# Computed density of states near the Fermi level, work function and energy above the bulk for single layers that contain chlorine

The table lists density of states near the Fermi level, work function and energy above the bulk for 10 single layers that contain chlorine, calculated with PBE+D3(BJ) in VASP 6.6.1.

```
crystal,DOS within 0.2 eV of the Fermi level (states/eV per atom),work function (eV),energy above the bulk (J/m²)
Ca2FeClO3,0.375,4.753,0.5
NbBiCl,0.545,3.744,0.5
Sc4CCl4O,0.310,4.346,0.3
Nb3Cl8,0.480,4.571,0.3
VClO,0.750,5.182,0.3
YScCl2,1.069,4.531,0.3
TiCl3,0.685,5.206,0.2
YCl,1.578,4.773,0.2
VCl3,0.975,5.846,0.2
Mg3CuCl8,0.398,6.802,0.2
```

At the top of the work function range is Mg3CuCl8 with 6.802 eV. At the bottom is NbBiCl with 3.744 eV. Crystals with a larger work function mostly have a lower energy above the bulk. Compare Ca2FeClO3 and Sc4CCl4O: work function is 4.753 eV and 4.346 eV, energy above the bulk is 0.5 J/m² and 0.3 J/m². So Ca2FeClO3 has the larger work function but the higher energy above the bulk.